Calculated maximum atomic spin moment and gap between filled and empty levels for 7 point defects in crystals that contain oxygen follow. Method: LDA, program: SIESTA 5.4.2. All structures were relaxed with HSE06 before these calculations.

| crystal | crystal structure | defect | max. spin moment of an atom (μB) | gap between filled and empty levels (eV) |
|---|---|---|---|---|
| HfSiO4 | I4_1/amd | Rh-doped, cell of 48 atoms | 0.5 | 0.192 |
| ScTaO4 | P2/c | 12.5% Ir | 1.0 | 0.000 |
| CdSiSnO5 | C2/c | Cd vacancy, cell of 47 atoms | 0.7 | 0.049 |
| HfO2 | P4_2/nmc | Rh-doped, cell of 24 atoms | 0.6 | 0.264 |
| MgAl2O4 | Cmcm | Cd-doped, cell of 70 atoms | 0.3 | 0.188 |
| AuPO4 | C2/c | Sn-doped, cell of 36 atoms | 0.5 | 0.405 |
| Ta2O5 | C2/c | Cd-doped, cell of 28 atoms | 1.0 | 0.021 |

Crystals with a larger maximum atomic spin moment mostly have a smaller gap between filled and empty levels. The tendency does not hold for Rh-doped HfO2 and Cd-doped MgAl2O4. Despite a larger maximum atomic spin moment (0.6 μB against 0.3 μB), Rh-doped HfO2 has a larger gap between filled and empty levels, 0.264 eV against 0.188 eV. Of all entries, Sn-doped AuPO4 shows the largest gap between filled and empty levels (0.405 eV) and ScTaO4 with 12.5% Ir the smallest (0.000 eV).